Mean nearest-neighbour distance, surface energy and band gap computed for a set of films that contain tellurium

Below are the mean nearest-neighbour distance, surface energy and band gap of 15 films that contain tellurium. They were calculated with VASP 6.6.1, using r2SCAN.

| crystal | crystal structure | film | mean nearest-neighbour distance (Å) | surface energy (J/m²) | band gap (eV) |
|---|---|---|---|---|---|
| Na2TeO3(100) | Pma2 | 21.2 Å | 2.03 | 0.41 | 2.90 |
| TaTe4(110) | P4/mcc | 13.8 Å | 2.85 | 0.20 | 0.00 |
| RuTe2(001) | Pa-3 | 9.6 Å | 2.58 | 0.89 | 0.63 |
| Pb3TeSe2(001) | Immm | 6.6 Å | 3.08 | 0.61 | 0.00 |
| RbInTe2(101) | I4/mcm | 8.5 Å | 2.98 | 0.32 | 1.74 |
| CdSiTeC(11-20) | R3m | 3.9 Å | 2.03 | 0.41 | 1.61 |
| B2Te5(100) | I4/m | 11.5 Å | 2.36 | 0.23 | 0.80 |
| MgCd2Te2Se(010) | Cm | 6.7 Å | 2.65 | 0.35 | 2.27 |
| GeSb2Te2Se2(10-11) | R-3m | 3.5 Å | 2.76 | 0.34 | 0.00 |
| ZnCd4Te4Se(11-20) | R3m | 6.7 Å | 2.68 | 0.29 | 1.88 |
| InTlTe2(101) | I4/mcm | 10.9 Å | 2.91 | 0.36 | 1.13 |
| ZnCdTeSe(11-20) | R3m | 6.4 Å | 2.51 | 0.36 | 1.95 |
| ZnCdHgTe3(010) | Imm2 | 4.5 Å | 2.68 | 0.20 | 1.83 |
| Sn3Te2Se(010) | C2/m | 6.6 Å | 2.98 | 0.46 | 0.00 |
| Ge2TeSe(010) | Cm | 10.1 Å | 2.57 | 0.33 | 0.93 |

No clear relation between surface energy and band gap was seen in this table.